# Mean nearest-neighbour distance, density and minimum direct gap calculated for crystals that contain sulfur

The table below gives the mean nearest-neighbour distance, density and minimum direct gap of 13 crystals that contain sulfur. All values were obtained from LDA calculations carried out in SIESTA 5.4.2.

```
crystal            mean nearest-neighbour distance (Å)  density (g/cm³)  minimum direct gap (eV)
CaS (rock salt)                                   2.79            2.762                    2.880
BaLi2S2 (P-3m1)                                   2.55            3.309                    2.869
NaYS2 (R-3m)                                      2.73            3.442                    2.841
Mg2SeS (R3m)                                      2.47            2.748                    2.667
Mg4Se3S (P-6m2)                                   2.56            3.252                    2.151
Ba3SeS2 (P-3m1)                                   3.17            4.775                    2.151
MgZn3Se2S2 (Amm2)                                 2.35            4.382                    1.864
W3MoS8 (Pmm2)                                     2.39            7.375                    1.421
HfSnS4 (P-3m1)                                    2.55            5.532                    1.404
SnS2 (R-3m)                                       2.58            4.523                    0.803
BeHgS2 (P6_3mc)                                   2.19            6.066                    0.803
GaInSeS (P-6m2)                                   2.47            5.066                    0.653
SnS2 (I4/m)                                       2.54            3.822                    0.184
```

In general, the density tends to be lower where the minimum direct gap is larger. This tendency is not without exceptions. W3MoS8 has a larger minimum direct gap than SnS2 (I4/m) (1.421 eV against 0.184 eV), yet its density is higher (7.375 g/cm³ against 3.822 g/cm³). The mean density is 3.461 g/cm³ for the 3 crystals that contain magnesium and 4.667 g/cm³ for those that do not. The highest density in the table is that of W3MoS8 (7.375 g/cm³), and the lowest is that of Mg2SeS (2.748 g/cm³).